The table lists the ionisation energy and surface energy of 6 films with (001) faces, calculated with PBE in Quantum ESPRESSO.

| crystal | crystal structure | film | ionisation energy (eV) | surface energy (J/m²) |
|---|---|---|---|---|
| RbH(001) | rock salt | 9.0 Å | 3.492 | 0.1 |
| PtSb2(001) | Pa-3 | 6.5 Å | 4.599 | 0.7 |
| KBr(001) | rock salt | 13.4 Å | 6.002 | 0.1 |
| PbF2(001) | Pnma | 11.7 Å | 6.524 | 0.2 |
| LuTaO4(001) | P2/c | 10.5 Å | 6.558 | 1.3 |
| SiO2(001) | P4_12_12 | 5.3 Å | 7.928 | 1.9 |

SiO2(001) marks the upper end of the ionisation energy range with 7.928 eV, and RbH(001) the lower end with 3.492 eV. The surface energy follows the ionisation energy in most cases: a higher ionisation energy, a higher surface energy. Compare KBr(001) and PtSb2(001): ionisation energy 6.002 eV and 4.599 eV, surface energy 0.1 J/m² and 0.7 J/m². Despite the higher ionisation energy, KBr(001) has the lower surface energy.